This page gathers effective electron mass and band gap for 14 crystals that contain tin. None of these numbers are measured. They come from PBE calculations run in VASP.

```
crystal	structure	electron mass (mₑ)	band gap (eV)
TiSnO4	P2_1/c	1.514	1.813
La2SnPbS6	I4/m	0.877	0.321
SiGeSn2O8	P1	0.603	2.590
CaCdSn6S8	P-42m	0.542	0.454
Na2SnCl6	Fm-3m	0.460	2.338
Sr2HfSnO6	P4/mcc	0.442	3.308
GeSn3Bi4O14	R-3m	0.401	2.664
BeSnP2	I-42d	0.328	0.911
MgSnO2	Imma	0.299	1.823
Ba3HfSn2O9	P-3m1	0.282	2.280
Cs4SnPb3I12	I4/m	0.187	1.301
Zn4SnS5	R3m	0.186	1.451
Si5Sn3	P-43m	0.169	0.393
MgZnGeSnN4	P1	0.147	1.193
```

Among these crystals, Sr2HfSnO6 has the largest band gap (3.308 eV) and La2SnPbS6 the smallest (0.321 eV). Sorting by effective electron mass does not bring any clear order into band gap for this set. Averaged over the 6 crystals that contain oxygen, the band gap is 2.413 eV, compared with 1.045 eV for the rest.

Keep in mind that PBE usually gives band gaps that are smaller than the measured values.